For 11 crystals that contain oxygen, the band gaps given below were calculated with SCAN using VASP. All structures are those obtained by prior relaxation with r2SCAN. The mean atomic mass is not a calculated result but follows from the chemical formula.

| crystal | structure | mean atomic mass (u) | band gap (eV) |
|---|---|---|---|
| BaSrZrNbO6 | F-43m | 50.51 | 0.00 |
| TiTaPb2O6 | P4/mmm | 73.92 | 0.00 |
| Al3W2MoO12 | C2/m | 40.92 | 0.00 |
| Hf2AlInO6 | P4/mmm | 59.48 | 0.00 |
| CoCuO2 | R-3m | 38.62 | 1.21 |
| TaNbO5 | I4mm | 50.55 | 1.70 |
| ScNbPb2O6 | P4/mmm | 64.83 | 1.86 |
| SnSiO4 | P2 | 35.13 | 3.24 |
| SiGeO4 | Pnc2 | 27.45 | 4.08 |
| NaLaHf2O6 | P4/mmm | 61.49 | 4.14 |
| La2Zr2O7 | Fd-3m | 52.02 | 4.49 |

The band gap of SiGeO4 (4.08 eV) is close to that of NaLaHf2O6 (4.14 eV), while the mean atomic mass is 27.45 u and 61.49 u respectively. The table shows no clear relation between band gap and mean atomic mass.